## Point defects in crystals that contain gallium: calculated change in volume per atom, density of states near the Fermi level and distance to the site's neighbours

The table lists the change in volume per atom, density of states near the Fermi level and distance to the site's neighbours of 6 point defects in crystals that contain gallium, as calculated at the revTPSS level with VASP.

| crystal | crystal structure | defect | change in volume (%) | DOS within 0.4 eV of the Fermi level (states/eV per atom) | mean distance to neighbours (Å) |
|---|---|---|---|---|---|
| Al2Ga4P3N3 | Cm | 16.7% C | 0.01 | 0.112 | 2.02 |
| Ga2PN | P3m1 | Ge-doped, cell of 36 atoms | 0.40 | 0.113 | 2.35 |
| GaNi | CsCl type | In-doped, cell of 32 atoms | 1.78 | 0.439 | 2.59 |
| GaInSbAs | P3m1 | Pb-doped, cell of 32 atoms | 1.19 | 0.126 | 2.85 |
| Nb3Ga | Pm-3n | 25% Al | 0.30 | 1.253 | 2.89 |
| GaInTe2 | R-3m | Hg-doped, cell of 28 atoms | 0.81 | 0.385 | 3.05 |

- The extremes of the density of states near the Fermi level are given by Nb3Ga with 25% Al with 1.253 states/eV per atom at the upper end and by Al2Ga4P3N3 with 16.7% C with 0.112 states/eV per atom at the lower end.
- A higher density of states near the Fermi level is, in most cases, accompanied by a larger distance to the site's neighbours.
- In-doped GaNi goes against this: its density of states near the Fermi level is higher than that of Pb-doped GaInSbAs (0.439 states/eV per atom against 0.126 states/eV per atom), yet its distance to the site's neighbours is smaller (2.59 Å against 2.85 Å).